I calculated the formation energy and lattice parameter a of 8 crystals of space group P-62m that contain phosphorus with PBEsol. The program used was the unnamed code. The results are collected in the table. The mean atomic mass is not a calculated result. It follows directly from the chemical formula.

| crystal | formation energy (eV/atom) | a (Å) | mean atomic mass (u) |
|---|---|---|---|
| CaLiP | -1.0673 | 6.90 | 26.0 |
| SrLiP | -0.9894 | 7.24 | 41.8 |
| BaLiP | -0.9011 | 7.55 | 58.4 |
| Ni6Ge2P | -0.4698 | 6.11 | 58.7 |
| CaAgP | -0.8165 | 6.92 | 59.6 |
| BaNaP | -0.8122 | 7.85 | 63.8 |
| Nb6As5P | -0.8017 | 5.83 | 80.3 |
| Ta6As5P | -0.6731 | 5.82 | 124.3 |

The formation energy ranges from -1.0673 eV/atom for CaLiP to -0.4698 eV/atom for Ni6Ge2P. When the formation energy is higher, the mean atomic mass is usually higher too.

One exception can be seen when Ni6Ge2P is compared with BaNaP. Ni6Ge2P has the higher formation energy, -0.4698 eV/atom against -0.8122 eV/atom. But its mean atomic mass is lower, 58.7 u against 63.8 u. In the series CaLiP -1.0673 eV/atom, SrLiP -0.9894 eV/atom, BaLiP -0.9011 eV/atom, one element is replaced by the next one down its group. Each step increases the formation energy.